## The mean nearest-neighbour distance, minimum optical phonon frequency, maximum zone-centre phonon frequency without LO shift and formation energy of crystals of two elements

Calculations with PBEsol, run in GPAW, supply the mean nearest-neighbour distance, minimum optical phonon frequency, maximum zone-centre phonon frequency without LO shift and formation energy of the 10 crystals of two elements in the table.

```
crystal   structure  mean nearest-neighbour distance (Å)  min. optical phonon at Γ (cm⁻¹)  max. phonon at Γ, no LO shift (cm⁻¹)  formation energy (eV/atom)
Li3In         Fm-3m                                 2.85                              203                                   359                       −0.26
InFe3    Cu3Au type                                 2.66                              142                                   273                        0.14
CsO2         I4/mmm                                 1.85                              130                                  1194                       −0.85
YPt3     Cu3Au type                                 2.87                              123                                   202                       −0.99
Al6Ag           R-3                                 2.83                              100                                   294                       −0.01
NiAu3    Cu3Au type                                 2.81                               91                                   178                        0.10
Si5Ge3         Amm2                                 2.38                               73                                   484                        0.02
AlHg        WC type                                 2.92                               72                                   210                        0.13
SiGe7         P-43m                                 2.43                               70                                   381                        0.01
Nb3Pt         Pm-3n                                 2.64                               68                                   270                       −0.42
```

CsO2 has the smallest mean nearest-neighbour distance of the set and AlHg the largest, with 1.85 Å and 2.92 Å. Crystals with a larger mean nearest-neighbour distance tend to have a lower maximum zone-centre phonon frequency without LO shift.

Li3In and Nb3Pt run against this trend: Li3In has the larger mean nearest-neighbour distance (2.85 Å against 2.64 Å), yet its maximum zone-centre phonon frequency without LO shift is higher, 359 cm⁻¹ against 270 cm⁻¹. The comparison of AlHg with NiAu3 gives a further counterexample. Here AlHg has the larger mean nearest-neighbour distance (2.92 Å against 2.81 Å), and its maximum zone-centre phonon frequency without LO shift nonetheless is higher (210 cm⁻¹ against 178 cm⁻¹).